Using the unnamed code with r2SCAN, I calculated the elastic constant C44, maximum zone-centre phonon frequency without LO shift and elastic constant C13 of 10 crystals that contain phosphorus, and these are the values.

```
crystal	structure	C44 (GPa)	max. phonon at Γ, no LO shift (cm⁻¹)	C13 (GPa)
Ba3P	P6_3/mcm	2	255	3.2
In4SbAs2P	P3m1	22	310	29.3
In5Bi2P3	I-4m2	28	294	40.5
InBPN	P3m1	52	913	55.5
Al2PN	R3m	58	658	61.1
Al3PN2	P3m1	64	732	78.4
Ga3As2P	I-4m2	64	355	53.3
NbP	WC type	184	366	145.0
Ta2AsP	P-6m2	195	370	150.9
B2PN	P-4m2	251	921	110.6
```

Crystals with a higher elastic constant C13 mostly have a higher elastic constant C44 as well. Compared with Ga3As2P, Al2PN has a higher elastic constant C13 (61.1 GPa against 53.3 GPa) and still an elastic constant C44 that is lower (58 GPa against 64 GPa). Taking the 3 crystals that contain indium separately, I get a mean elastic constant C13 of 41.8 GPa. The other crystals average 86.1 GPa. Of all entries, Ta2AsP shows the highest elastic constant C13, at 150.9 GPa, while the lowest elastic constant C13 belongs to Ba3P, at 3.2 GPa.